GPAW calculations with PBEsol gave the volumes per atom of the 15 crystals of space group P6_3/mmc set out in the table. Unlike the other columns, the mean atomic mass is not a computed quantity but follows from the formula.

```
crystal	volume per atom (Å³)	mean atomic mass (u)
Ti3AlC2	12.449	32
Be2Ru	9.416	40
ZnO	11.300	41
BaSrMn2O6	12.134	43
ZrN	13.748	53
CsLiS	26.980	57
AgGeB	14.810	64
Rb2S	31.728	68
GaMo2C	13.006	68
AgSnB	17.527	79
Al2W	17.557	79
BaTaS3	22.578	83
ZrCd2	20.284	105
BaHgAs	29.261	138
ZrPt3	15.973	169
```

Where the volume per atom is larger, the mean atomic mass is mostly higher as well, though not in every case. Compare Rb2S and ZrPt3. Although Rb2S has the larger volume per atom (31.728 Å³, with 15.973 Å³ for ZrPt3), its mean atomic mass is lower, at 68 u against 169 u. Of the crystals listed, 3 contain sulfur. Their mean volume per atom is 27.095 Å³, whilst the others come to 15.622 Å³.